**Maximum atomic spin moment and gap between filled and empty levels of indium vacancies**

Below are the maximum atomic spin moment and gap between filled and empty levels of 8 indium vacancies. Each value comes from an HSE06@PBE calculation carried out in GPAW 26.7.0. The calculations use crystal structures that had already been relaxed with another method, PBE.

| crystal | crystal structure | defect | max. spin moment of an atom (μB) | gap between filled and empty levels (eV) |
|---|---|---|---|---|
| Ga3InN4 | Amm2 | In vacancy, −0.5% biaxial strain in the (010) plane, cell of 31 atoms | 0.25 | 0.301 |
| GaInN2 | P-4m2 | In vacancy, cell of 31 atoms | 0.23 | 0.479 |
| InPS4 | I-4 | In vacancy, cell of 29 atoms | 0.20 | 0.864 |
| AlIn3N4 | Pm | In vacancy (site 2 of 3), cell of 31 atoms | 0.24 | 0.527 |
| AlIn3O6 | R3 | In vacancy (site 1 of 3), cell of 39 atoms | 0.31 | 0.868 |
| GaInO3 | R32 | In vacancy, cell of 39 atoms | 0.31 | 0.550 |
| AlGaInN3 | Cm | In vacancy (site 1 of 2), cell of 23 atoms | 0.27 | 1.289 |
| AlInHgSe2S2 | C2 | In vacancy, cell of 34 atoms | 0.24 | 1.355 |

For these crystals, there is no evident connection between the maximum atomic spin moment and the gap between filled and empty levels.